### Crystals that contain oxygen: calculated formation energy and minimum direct gap

The table below summarises the formation energy and minimum direct gap of 16 crystals that contain oxygen. All values were obtained from vdW-DF-C09 calculations performed in SIESTA 5.4.2.

```
crystal             formation energy (eV/atom)  minimum direct gap (eV)
Au2O3 (Fdd2)                            -0.143                    1.030
BiFeO3 (R3c)                            -1.457                    0.717
CdMoSnO6 (P312)                         -1.834                    1.819
MgSnO2 (P4mm)                           -1.973                    1.745
CdMoSiO6 (P312)                         -2.252                    2.032
Ba2BiSbO6 (R-3)                         -2.340                    2.277
CaZrSnPbO6 (F-43m)                      -2.493                    3.148
Ti2GeO6 (C222)                          -2.662                    3.761
Ta3VO10 (Pm)                            -2.878                    1.560
LiScO2 (P6_3/mmc)                       -3.100                    3.722
SrZr2SnO6 (P4/mmm)                      -3.131                    2.823
BaZrAl2O6 (P4/mmm)                      -3.239                    2.057
ScTaO4 (Pc)                             -3.504                    3.159
Ba2LaTaO6 (R-3)                         -3.524                    3.748
ZrO2 (fluorite)                         -3.734                    3.721
Lu2O3 (P-3m1)                           -3.791                    3.818
```

- A higher formation energy is, for the most part, accompanied by a smaller minimum direct gap.
- One exception is Ti2GeO6 relative to BaZrAl2O6. The formation energy is -2.662 eV/atom for Ti2GeO6 and -3.239 eV/atom for BaZrAl2O6, but the minimum direct gap of Ti2GeO6, 3.761 eV, is larger than the 2.057 eV of BaZrAl2O6.
- Of the crystals considered, Lu2O3 has the largest minimum direct gap, at 3.818 eV, whereas BiFeO3 has the smallest, at 0.717 eV.